# Density of states near the Fermi level and Fermi velocity of elemental crystals

This table covers 17 elemental crystals. Listed are density of states near the Fermi level and Fermi velocity, calculated at the PBE level with GPAW 26.7.0. The calculations used structures previously relaxed with PBEsol.

| crystal | structure | DOS within 0.2 eV of the Fermi level (states/eV per atom) | mean Fermi velocity (×10⁵ m/s) |
|---|---|---|---|
| Pb | bcc | 0.57 | 13.664 |
| Fe | hcp | 1.19 | 4.033 |
| Ta | fcc | 1.20 | 5.710 |
| Pd | fcc | 2.10 | 2.926 |
| Hf | hcp | 0.77 | 4.051 |
| Zn | fcc | 0.31 | 13.820 |
| Hf | P6/mmm | 0.80 | 3.640 |
| V | bcc | 1.71 | 4.062 |
| Bi | Pm-3m | 0.55 | 17.009 |
| S | Pm-3m | 0.44 | 15.054 |
| Ta | P6/mmm | 1.04 | 4.551 |
| Rb | I4/mmm | 0.74 | 8.797 |
| Ag | fcc | 0.26 | 14.187 |
| Ni | bcc | 1.62 | 2.775 |
| Ni | P6/mmm | 1.95 | 1.614 |
| Lu | hcp | 1.63 | 3.069 |
| Ta | hcp | 1.25 | 4.789 |

The highest Fermi velocity in the table belongs to Bi at 17.009 ×10⁵ m/s, the lowest to Ni (P6/mmm) at 1.614 ×10⁵ m/s. The table shows a tendency for Fermi velocity to be lower where density of states near the Fermi level is higher.

Compare Ta (fcc) and Hf (hcp): Ta (fcc) has the higher density of states near the Fermi level (1.20 states/eV per atom, 0.77 states/eV per atom), yet its Fermi velocity of 5.710 ×10⁵ m/s is higher than that of Hf (hcp), 4.051 ×10⁵ m/s. Another exception: Ta (hcp) has a higher density of states near the Fermi level than Hf (P6/mmm) (1.25 states/eV per atom versus 0.80 states/eV per atom), while its Fermi velocity is higher (4.789 ×10⁵ m/s versus 3.640 ×10⁵ m/s).